The table lists the surface energy and mean nearest-neighbour distance of 15 films that contain zirconium, which we calculate with MACE-MPA-0 in MACE.

```
crystal          crystal structure    film  surface energy (J/m²)  mean nearest-neighbour distance (Å)
ZrSiO4(001)                 I4_1/a  10.5 Å                   0.82                                 1.75
ZrTiO4(100)                   C2/m  18.2 Å                   0.88                                 1.93
ZrGeO4(100)                   Cmmm  13.2 Å                   0.66                                 1.93
ZrTa2C3(10-10)               P-3m1   8.3 Å                   3.37                                 2.12
ZrTa3C4(010)                P2_1/m   4.8 Å                   3.02                                 2.18
ZrHf2CN2(10-10)              P-3m1  11.3 Å                   2.70                                 2.18
Zr2Hf3TiN6(100)               C2/m  14.2 Å                   2.36                                 2.18
ZrHfCN(11-20)                  R3m   4.9 Å                   3.00                                 2.20
ZrO(10-10)                   P-62m  16.7 Å                   0.79                                 2.23
ZrCoNiSi2(100)               I-4m2   5.6 Å                   2.15                                 2.35
ZrTiSi4(110)                  F222   6.4 Å                   1.93                                 2.54
ZrSi(001)                     Cmcm   9.4 Å                   1.89                                 2.56
ZrHfAs4(100)                Pmn2_1   3.6 Å                   0.94                                 2.62
ZrTe(11-20)              NiAs type   3.7 Å                   0.64                                 2.92
LuZrHf2(11-20)               P-6m2   9.7 Å                   1.43                                 3.06
```

- The surface energy spans from 0.64 J/m² for ZrTe(11-20) to 3.37 J/m² for ZrTa2C3(10-10).
- The surface energy does not follow the mean nearest-neighbour distance in any clear way across these crystals.
- Close values of the mean nearest-neighbour distance (2.20 Å for ZrHfCN(11-20), 2.23 Å for ZrO(10-10)) do not bring close values of the surface energy, which are 3.00 J/m² and 0.79 J/m².